# Table of minimum direct gaps for crystals that contain bromine

The table lists the minimum direct gaps of 15 crystals that contain bromine, as calculated with PBE in Quantum ESPRESSO 7.5. The mean atomic mass column is obtained from the formula alone, not from the calculations.

| crystal | structure | mean atomic mass (u) | minimum direct gap (eV) |
|---|---|---|---|
| Li6Br3N | Fm-3m | 30 | 2.333 |
| Na2BrCl | R-3m | 40 | 4.149 |
| Mg3Br4F2 | I4/mmm | 48 | 3.323 |
| Li2IBr | R3m | 55 | 4.040 |
| CuBr | zinc blende | 72 | 0.412 |
| KGe2Br5 | I4/mcm | 73 | 2.247 |
| CsSrBrCl2 | P4/mmm | 74 | 4.829 |
| Sr2IBrCl2 | R3m | 75 | 4.237 |
| SrBiBrO2 | Cmcm | 82 | 3.381 |
| Rb2SrPbBr6 | P2_1/c | 95 | 2.657 |
| Ba4Br6O | P6_3mc | 95 | 4.265 |
| InAgBr2 | P-3m1 | 96 | 1.708 |
| Cs3Sb2Br9 | P-3m1 | 97 | 2.005 |
| Cs4I3Br | Im-3m | 124 | 3.753 |
| Pb2SbBr | P3m1 | 154 | 0.688 |

For CsSrBrCl2, a minimum direct gap of 4.829 eV is calculated, which is the largest in the table. The smallest minimum direct gap is that of CuBr, 0.412 eV. When the mean atomic mass and the minimum direct gap are compared across the table, no consistent relation is found.